# Calculated basal-plane phonon-limited resistivity at 300 K, volume per atom and electron–phonon coupling constant of crystals of space group I-4m2

For 8 crystals of space group I-4m2, the basal-plane phonon-limited resistivity at 300 K, volume per atom and electron–phonon coupling constant are given in the following table. The values were obtained from calculations with PBEsol in the unnamed code.

```
crystal	basal-plane phonon-limited resistivity at 300 K (μΩ cm)	volume per atom (Å³)	electron–phonon coupling λ
ZrHf2TiN4	17.0	11.1	0.804
Zr2HfTiN4	18.5	11.2	0.836
TiMoN	48.6	11.7	0.474
Zr4CN2	40.2	13.9	0.696
TiCuAgRu	35.4	14.0	0.179
TiAl2Ir	78.2	14.5	0.709
AlCuAu2	9.6	14.9	0.395
BaMgAl3	18.2	24.4	0.292
```

The largest volume per atom in the table is found for BaMgAl3 (24.4 Å³), and the smallest volume per atom for ZrHf2TiN4 (11.1 Å³). A larger electron–phonon coupling constant mostly goes with a smaller volume per atom in this table, but not in every case. The trend does not hold everywhere. Compared with TiMoN, TiAl2Ir has a larger electron–phonon coupling constant (0.709 against 0.474), but its volume per atom is larger (14.5 Å³ against 11.7 Å³). The table can be split into the 3 crystals that contain aluminium and the rest. The mean volume per atom is 17.9 Å³ for the first group and 12.4 Å³ for the second.